Crystals of space group P2/m and their net spin moments per atom

For 6 crystals of space group P2/m, the table gives the net spin moments per atom. The calculations used PBEsol as implemented in Quantum ESPRESSO 7.5. All structures were first relaxed with PBE. The mean atomic mass needs no calculation. It follows from the formula.

```
crystal,net moment per atom (μB),mean atomic mass (u)
Hf2TiVN4,0.091,63.98
MnCu5,0.610,62.11
CoNiCu2,0.576,61.18
FeCoNi,1.666,57.82
Ni4HCl,0.324,45.21
AlCo,0.171,42.96
```

We find no clear link between the mean atomic mass and the net spin moment per atom here. The 3 crystals that contain nickel have a mean net spin moment per atom of 0.855 μB. The others have a mean of 0.291 μB. FeCoNi has the largest net spin moment per atom, at 1.666 μB, and Hf2TiVN4 the smallest, at 0.091 μB.